Table of mean nearest-neighbour distances for crystals that contain hafnium

Here we look at 12 crystals that contain hafnium. Their mean nearest-neighbour distances were calculated in SIESTA with vdW-DF-cx, and the table below shows the results. Keep in mind that the mean atomic mass needs no calculation at all: the formula alone determines it.

```
crystal       structure  mean atomic mass (u)  mean nearest-neighbour distance (Å)
HfTiO4             Pnc2                    48                                1.914
HfTiO4            I-4m2                    48                                1.983
HfTi2CN2           P3m1                    52                                2.161
HfTi3Si4             Pm                    54                                2.508
HfTiH2               Pm                    57                                1.899
BaSrHf2O6          Cmmm                    68                                2.218
SrHf2PbO6        P4/mmm                    75                                2.226
Ba2HfPbO6        P4/mmm                    76                                2.264
Hf2NbN3            Immm                    82                                2.224
HfTaSi2Ge2           C2                    93                                2.635
Hf2TiTa2Se10       P3m1                   104                                2.626
HfSiTe           P4/nmm                   111                                2.766
```

As for the mean nearest-neighbour distance, the two ends of the range are marked by HfSiTe with 2.766 Å and by HfTiH2 with 1.899 Å. Crystals with a higher mean atomic mass tend to have a larger mean nearest-neighbour distance as well. Not every pair follows the trend. Compare Hf2NbN3 and HfTi3Si4: the mean atomic mass is 82 u for Hf2NbN3 and 54 u for HfTi3Si4, while the mean nearest-neighbour distance is 2.224 Å and 2.508 Å, so here the mean nearest-neighbour distance is smaller for the crystal whose mean atomic mass is higher.

These results do not establish that every crystal listed can be made, and some of them exist only on paper.